## Point defects in crystals that contain titanium and their gap between filled and empty levels and maximum atomic spin moment

This table contains 8 point defects in crystals that contain titanium. Their gap between filled and empty levels and maximum atomic spin moment were computed with HSE06 in VASP 6.6.1. The crystal structures had previously been relaxed with PBEsol.

```
crystal    crystal structure                             defect  gap between filled and empty levels (eV)  max. spin moment of an atom (μB)
Ti2Si3C5                 R3m                            6.67% N                                      0.18                              0.17
TiO2                  P3_121         Nb-doped, cell of 27 atoms                                      0.27                              0.37
Rb4TiSe4               P-43m       Rb vacancy, cell of 35 atoms                                      0.28                              0.27
TiP2S6                  Fdd2  Ti interstitial, cell of 37 atoms                                      0.82                              1.06
TiGeO3                     –                      25% Sb, sheet                                      1.00                              0.43
BaTiO3                  Amm2         Er-doped, cell of 40 atoms                                      1.22                              3.41
SrTi2PbO6               P4mm                           16.7% Cl                                      1.57                              0.84
TiGe3O8                 C2/m                            12.5% N                                      2.89                              0.64
```

As a rule, crystals whose gap between filled and empty levels is larger also have a larger maximum atomic spin moment. An exception is formed by TiGe3O8 with 12.5% N and the Ti interstitial in TiP2S6: TiGe3O8 with 12.5% N has the larger gap between filled and empty levels (2.89 eV against 0.82 eV), yet its maximum atomic spin moment is smaller (0.64 μB against 1.06 μB). The maximum atomic spin moment ranges from 0.17 μB for Ti2Si3C5 with 6.67% N to 3.41 μB for Er-doped BaTiO3.